Calculated density of states near the Fermi level, mean nearest-neighbour distance and surface energy for films with (100) faces

Below are the density of states near the Fermi level, mean nearest-neighbour distance and surface energy of 12 films with (100) faces. Each value was computed with PBEsol in VASP.

```
crystal         crystal structure    film  DOS within 0.2 eV of the Fermi level (states/eV per atom)  mean nearest-neighbour distance (Å)  surface energy (J/m²)
CaAg(100)                    Cmcm   8.1 Å                                                       0.59                                2.917                   0.76
TiW4(100)                    C2/m  19.2 Å                                                       0.74                                2.647                   3.70
ZrTiSi3Ge(100)                 C2   8.7 Å                                                       0.49                                2.527                   1.72
Cu5Au2(100)                  C2/m   8.7 Å                                                       0.30                                2.526                   1.47
CsFe2SiAs(100)               I4mm   3.7 Å                                                       1.05                                2.521                   1.04
Al3NiPtRh(100)               Amm2   6.3 Å                                                       0.41                                2.504                   1.56
TaNbAsP(100)                 Imm2   6.7 Å                                                       0.52                                2.471                   2.63
PtGe2(100)                   Pnnm  14.4 Å                                                       0.46                                2.470                   1.69
CuSe2(100)                   Pnnm   9.9 Å                                                       0.58                                2.382                   0.54
NiSi(100)                    Pmmn   4.4 Å                                                       0.33                                2.301                   1.77
NbVN2(100)                   Imm2   4.3 Å                                                       0.84                                2.008                   3.24
RuC2(100)                    Pmmn   6.4 Å                                                       0.54                                1.630                   3.33
```

Sorted by surface energy, the crystals show no systematic order in density of states near the Fermi level. The density of states near the Fermi level is highest for CsFe2SiAs(100) (1.05 states/eV per atom) and lowest for Cu5Au2(100) (0.30 states/eV per atom).